Listed below are 18 point defects in crystals that contain molybdenum with their distance to the site's neighbours, substitution energy and change in volume per atom. The values were calculated in UPET at the PET-OMat-S level.

```
crystal     crystal structure                      defect  mean distance to neighbours (Å)  substitution energy (eV)  change in volume (%)
Hf2Mo2CN                 Cmmm   S-doped, cell of 24 atoms                           2.3667                     2.333                  4.00
NaMo3S3                P6_3/m  Cd-doped, cell of 28 atoms                           3.3402                     1.985                 -0.55
MoN                    P6_3mc  Re-doped, cell of 32 atoms                           2.1756                     1.550                 -0.11
TiMoP2                   Imm2  Cl-doped, cell of 36 atoms                           2.5363                     1.547                  0.29
WMoSi3Ge                 P4mm  Sb-doped, cell of 24 atoms                           2.7599                     1.456                  2.30
Re3MoTe4S4                R3m  Cl-doped, cell of 24 atoms                           2.4345                     1.317                 -0.25
CrW2MoN4                P-3m1  Ni-doped, cell of 32 atoms                           2.1620                     1.091                  0.42
Mo5Si3                 I4/mcm  Ga-doped, cell of 32 atoms                           2.6058                     0.947                  0.53
ZrMo2             cubic Laves   Y-doped, cell of 24 atoms                           3.2237                     0.872                  0.94
WMoSi4                   Imma  Ge-doped, cell of 36 atoms                           2.6581                     0.731                  0.50
ZrHfMo4                 F-43m  Ti-doped, cell of 24 atoms                           3.1596                     0.559                 -0.75
NiMoSi           half-Heusler  Pd-doped, cell of 24 atoms                           2.7089                     0.418                  3.39
RuMo                  WC type   W-doped, cell of 36 atoms                           2.7564                     0.073                  0.14
TaWMo                    I4mm  Ti-doped, cell of 27 atoms                           2.9670                     0.037                 -0.44
MoP2                 P6_3/mmc  Ta-doped, cell of 24 atoms                           2.4597                    -0.094                  0.90
W2MoSi6                  Fmmm  Nb-doped, cell of 27 atoms                           2.6478                    -0.399                  0.88
HfMo2             cubic Laves  Re-doped, cell of 24 atoms                           2.6755                    -0.499                 -0.22
MoPb2                  P6_222   P-doped, cell of 27 atoms                           3.2726                    -1.446                  0.75
```

Sorting the crystals by change in volume per atom did not bring the distances to the site's neighbours into any clear order. All defects were taken as neutral, with energies referred to atoms exchanged with the pure elements.